For 7 crystals of space group Cmmm that contain selenium, the table gives the formation energy and degree of spin polarisation near the Fermi level as obtained from PBE calculations carried out with VASP 6.6.1. The column with the mean atomic mass is taken from the formula of each crystal rather than computed.

```
crystal   formation energy (eV/atom)  degree of spin polarisation (%)  mean atomic mass (u)
PtMoSe4                        -0.14                             4.93                101.15
VMoSe4                         -0.38                            11.52                 77.13
VWSe4                          -0.31                            13.11                 91.78
TaFeSe4                        -0.35                            28.67                 92.11
VBiSe2O2                       -0.92                            29.83                 74.98
TaCrSe4                        -0.49                            55.85                 91.47
TaVSe4                         -0.58                            73.86                 91.30
```

The degree of spin polarisation near the Fermi level ranges from 4.93 % for PtMoSe4 to 73.86 % for TaVSe4. If the crystals are compared in pairs, the one with the higher formation energy mostly has the lower degree of spin polarisation near the Fermi level.

An exception is found in VWSe4 and VMoSe4, where the crystal with the higher formation energy, VWSe4 (-0.31 eV/atom against -0.38 eV/atom), has the higher degree of spin polarisation near the Fermi level, 13.11 % against 11.52 %. The 3 crystals that contain tantalum have a mean degree of spin polarisation near the Fermi level of 52.79 %, compared with 14.85 % for the rest.